We calculate the effective electron mass, minimum direct gap and formation energy of 10 crystals of two elements with r2SCAN+D3(BJ), using VASP, and collect the results in the table below.

```
crystal  structure  electron mass (mₑ)  minimum direct gap (eV)  formation energy (eV/atom)
LiCl     rock salt                 0.5                    7.690                      -2.150
SiO2        P6_222                 0.5                    6.502                      -3.065
BeBr2         Ibam                 0.6                    6.124                      -1.317
SiS2          Ibam                 0.9                    3.509                      -0.819
C5F4        P2_1/c                 6.9                    3.244                      -0.820
RuO4          C2/c                 2.4                    2.652                      -0.710
SiH          P-3m1                 0.3                    2.418                       0.045
HfS2     CdI2 type                 0.6                    2.239                      -1.896
Ga2Se5        C2/m                 0.2                    1.768                      -0.463
GaSe        P6_3mc                 0.1                    1.432                      -0.679
```

In most cases a larger minimum direct gap comes with a lower formation energy. A case that does not fit is the comparison of SiS2 (minimum direct gap 3.509 eV, formation energy -0.819 eV/atom) with HfS2 (minimum direct gap 2.239 eV, formation energy -1.896 eV/atom), where the larger minimum direct gap is accompanied by a higher formation energy. The formation energy is highest for SiH, at 0.045 eV/atom, and lowest for SiO2, at -3.065 eV/atom.